**Table of minimum direct gap and mean nearest-neighbour distance for films with (10-10) faces**

Here you find calculated minimum direct gap and mean nearest-neighbour distance for 10 films with (10-10) faces. The method is PBE, and the program is Quantum ESPRESSO 7.5.

| crystal | crystal structure | film | minimum direct gap (eV) | mean nearest-neighbour distance (Å) |
|---|---|---|---|---|
| AlN(10-10) | P6_3/mmc | 5.7 Å | 1.797 | 1.8777 |
| BP(10-10) | wurtzite | 13.9 Å | 1.464 | 1.9292 |
| Sc2GaN3(10-10) | P-3m1 | 5.5 Å | 2.167 | 1.9682 |
| MgS(10-10) | P6_3mc | 10.5 Å | 0.346 | 2.3785 |
| AlInSe3(10-10) | R32 | 7.8 Å | 1.029 | 2.4580 |
| CdS(10-10) | wurtzite | 3.6 Å | 1.950 | 2.4784 |
| MgTe(10-10) | wurtzite | 8.0 Å | 2.491 | 2.7396 |
| LaCl3(10-10) | P6_3/m | 13.2 Å | 3.877 | 2.9358 |
| CsCdBr3(10-10) | P6_3/mmc | 13.7 Å | 3.041 | 3.0051 |
| CsTlI2(10-10) | P-3m1 | 13.5 Å | 2.984 | 3.5510 |

As a rule, a larger minimum direct gap comes with a larger mean nearest-neighbour distance. There may be exceptions. Take AlN(10-10) and MgS(10-10). The minimum direct gap of AlN(10-10) is larger (1.797 eV vs. 0.346 eV), but its mean nearest-neighbour distance is smaller (1.8777 Å vs. 2.3785 Å). This goes against the trend. CsTlI2(10-10) has the largest mean nearest-neighbour distance in the table, with 3.5510 Å. AlN(10-10) has the smallest mean nearest-neighbour distance, with 1.8777 Å.